# Maximum atomic spin moment and formation energy of crystals that contain vanadium

For 11 crystals that contain vanadium, we calculated the maximum atomic spin moment and formation energy with PBE+U, using VASP. The results are collected in the table below.

```
crystal             max. spin moment of an atom (μB)  formation energy (eV/atom)
La3VSnO8 (Cmcm)                                 0.00                      -3.242
K3YV2O8 (P-3m1)                                 0.00                      -2.738
TaNb3V4O20 (Pm)                                 0.00                      -2.764
KV2O5 (Pmmn)                                    0.65                      -2.428
NaV2BiO6 (P1)                                   0.99                      -2.199
NaV2CoO6 (C2/m)                                 1.02                      -2.107
VI3O9 (P6_3)                                    1.87                      -1.151
RbKVF5 (C2/m)                                   1.89                      -3.204
Na2V2CrO8 (Pba2)                                2.04                      -2.229
Li4V3Mn3O12 (F222)                              4.20                      -2.270
GdVWO6 (P-31c)                                  6.85                      -2.842
```

With almost equal maximum atomic spin moments (1.87 μB for VI3O9, 1.89 μB for RbKVF5), the two crystals still differ distinctly in formation energy: -1.151 eV/atom against -3.204 eV/atom. Sorting the crystals by maximum atomic spin moment does not bring any clear order into their formation energies.